The distance to the site's neighbours and change in volume per atom of point defects in crystals that contain zinc from calculation

Using VASP, I obtained the distance to the site's neighbours and change in volume per atom of 9 point defects in crystals that contain zinc at the PBEsol level. These calculated values are listed in the table.

```
crystal	crystal structure	defect	mean distance to neighbours (Å)	change in volume (%)
Zn3CdTe2S2	Cmm2	25% As	2.45	-3.6
CdZnS2	P3m1	16.7% As	2.47	2.0
Zn2CdO3	P6_3mc	S-doped, cell of 36 atoms	2.28	2.8
Zn3SeS2	Imm2	Ga-doped, cell of 30 atoms	2.47	1.5
ZnGeP2	I-42d	25% Au	2.38	0.9
Zn3CdO4	P3m1	16.7% Ga, +0.75% biaxial strain in the (0001) plane	1.95	1.0
Mg2Zn3CdTe6	P3m1	16.7% Sb	2.65	-0.5
ZnCdHgSe3	Imm2	Ga-doped, cell of 30 atoms	2.47	-0.6
Zn3HgSe2S2	Amm2	12.5% Sb	2.58	2.1
```

In this set, the change in volume per atom is largest for S-doped Zn2CdO3 and smallest for Zn3CdTe2S2 with 25% As, at 2.8 % and -3.6 % respectively. Knowing the distance to the site's neighbours of a crystal here gives no clear indication of its change in volume per atom. Although the distance to the site's neighbours is almost equal for Zn3CdTe2S2 with 25% As (2.45 Å) and Ga-doped ZnCdHgSe3 (2.47 Å), the change in volume per atom is -3.6 % for the former and -0.6 % for the latter.